LDA calculations in CP2K 2026.2 supplied the substitution energy, change in volume per atom and gap between filled and empty levels of the 8 point defects in crystals that contain gallium in the following table.

\begin{tabular}{lrrrrr}
\hline
crystal & crystal structure & defect & substitution energy (eV) & change in volume (\%) & gap between filled and empty levels (eV) \\
\hline
AlGa4P5 & R3m & As-doped, cell of 30 atoms & 0.318 & 0.75 & 1.449 \\
GaP & zinc blende & As-doped, cell of 32 atoms & 0.244 & 0.70 & 1.409 \\
Ga3AlAs4 & Pmm2 & In-doped, cell of 32 atoms & 0.364 & 1.40 & 0.686 \\
GaAgTe2 & I-42d & In-doped, cell of 32 atoms & 0.049 & 1.27 & 0.218 \\
GaS & R-3m & Sb-doped, cell of 52 atoms & 2.526 & 1.29 & 0.000 \\
AlGaInP3 & P3m1 & Zn-doped, cell of 36 atoms & 1.285 & -0.46 & 0.000 \\
GaBAs2 & R3m & Sn-doped, cell of 28 atoms & 1.755 & 1.72 & 0.000 \\
Ga2CuAsSe2 & I-4m2 & Ge-doped, cell of 54 atoms & 0.758 & -0.08 & 0.000 \\
\hline
\end{tabular}

For the 3 crystals that contain phosphorus, the mean gap between filled and empty levels comes to 0.953 eV. The remaining crystals average 0.181 eV. Sorting the table by substitution energy shows the gap between filled and empty levels decreasing for the most part. The tendency fails for As-doped AlGa4P5 relative to In-doped GaAgTe2: the substitution energy is higher for As-doped AlGa4P5 (0.318 eV, as against 0.049 eV), whereas the gap between filled and empty levels is larger (1.449 eV, as against 0.218 eV). Defect energies are for neutral defects, with atoms exchanged with the pure elements.